# Band gaps across a set of crystals that contain fluorine

The table summarizes PW91 results from Quantum ESPRESSO 7.5 for the band gaps of 7 crystals that contain fluorine. The geometries were taken from an earlier relaxation carried out with PBEsol. Unlike the other columns, the mean atomic mass comes from the formula alone rather than from the calculations.

```json
[
  {"crystal": "AlF3", "structure": "R-3c", "band gap (eV)": 8.0, "mean atomic mass (u)": 21.0},
  {"crystal": "ScF3", "structure": "R-3c", "band gap (eV)": 6.4, "mean atomic mass (u)": 25.5},
  {"crystal": "GaF3", "structure": "R-3c", "band gap (eV)": 5.1, "mean atomic mass (u)": 31.7},
  {"crystal": "LiAgF2", "structure": "R-3m", "band gap (eV)": 1.9, "mean atomic mass (u)": 38.2},
  {"crystal": "InF3", "structure": "R-3c", "band gap (eV)": 4.2, "mean atomic mass (u)": 43.0},
  {"crystal": "CsKPtF6", "structure": "F-43m", "band gap (eV)": 2.8, "mean atomic mass (u)": 53.5},
  {"crystal": "HfNF", "structure": "half-Heusler", "band gap (eV)": 4.0, "mean atomic mass (u)": 70.5}
]
```

Of all entries, AlF3 shows the largest band gap, 8.0 eV, and LiAgF2 the smallest, 1.9 eV. In this set the band gap and the mean atomic mass pull in opposite directions: where the band gap is larger, the mean atomic mass is mostly lower.

Not every crystal follows this pattern. Compare HfNF and LiAgF2, whose band gap values are 4.0 eV and 1.9 eV, respectively. Although the band gap of HfNF is larger, its mean atomic mass (70.5 u) is higher than that of LiAgF2 (38.2 u). When a single element is replaced by the next heavier member of its group, the band gap decreases each time (AlF3 8.0 eV, GaF3 5.1 eV, InF3 4.2 eV).